Below are work function and mean nearest-neighbour distance for 15 films with (10-10) faces. All numbers come from our own PBEsol calculations in VASP.

| crystal | crystal structure | film | work function (eV) | mean nearest-neighbour distance (Å) |
|---|---|---|---|---|
| Pd3Te4S2(10-10) | – | 10 Å, S at the surface | 5.5 | 2.55 |
| Ni2RuSi6(10-10) | P-3m1 | 13.3 Å | 4.8 | 2.32 |
| PtTe(10-10) | NiAs type | 14.6 Å | 4.7 | 2.77 |
| VMoN2(10-10) | P-3m1 | 7.2 Å | 4.5 | 2.01 |
| Zr(10-10) | hcp | 5.5 Å | 4.4 | 2.91 |
| Nb2CN(10-10) | R-3m | 4.5 Å | 4.3 | 2.03 |
| NaSnSb(10-10) | P6_3mc | 14.9 Å | 4.2 | 2.97 |
| HfTiN2(10-10) | P-3m1 | 10.5 Å | 4.1 | 2.13 |
| ZrOs2(10-10) | P6_3/mmc | 9.0 Å | 4.1 | 2.63 |
| TiS(10-10) | NiAs type | 11.1 Å | 4.0 | 2.40 |
| HfN(10-10) | NiAs type | 10.8 Å | 3.8 | 2.21 |
| Hf2TaC3(10-10) | P-3m1 | 5.6 Å | 3.8 | 2.10 |
| Mg2Pb(10-10) | CdI2 type | 11.7 Å | 3.6 | 3.04 |
| Mg5In(10-10) | P-62m | 19.2 Å | 3.5 | 3.11 |
| ZrTiN2(10-10) | R-3m | 3.6 Å | 3.0 | 2.05 |

For the work function, Pd3Te4S2(10-10) leads the table with 5.5 eV, and ZrTiN2(10-10) comes last with 3.0 eV. In this table the mean nearest-neighbour distance and the work function show no clear relation. The 3 crystals that contain titanium have a mean work function of 3.7 eV. The others average 4.3 eV.